Crystals of space group P-4m2, computed band gaps

For 10 crystals of space group P-4m2, band gaps were computed. The method was PBEsol, and the program was GPAW 26.7.0. The table shows the results. The crystal structures were relaxed beforehand with r2SCAN, a different method. The column for mean atomic mass is not a result of the calculations. It is taken from the formula.

| crystal | band gap (eV) | mean atomic mass (u) |
|---|---|---|
| SiGe2Pb | 0.000 | 95.14 |
| Ga2BiAs | 0.000 | 105.84 |
| Ge3C | 0.000 | 57.48 |
| LaNbO4 | 1.329 | 49.30 |
| YNbO4 | 1.636 | 40.97 |
| InBN2 | 0.855 | 38.41 |
| ScNbO4 | 1.820 | 33.64 |
| B2AsP | 1.016 | 31.88 |
| SnPb3 | 0.000 | 185.08 |
| B2SbP | 0.583 | 43.59 |

A higher mean atomic mass mostly goes with a smaller band gap. LaNbO4 and InBN2 break the trend. The mean atomic mass is higher for LaNbO4 (49.30 u) than for InBN2 (38.41 u). The band gap is larger for LaNbO4 (1.329 eV) than for InBN2 (0.855 eV).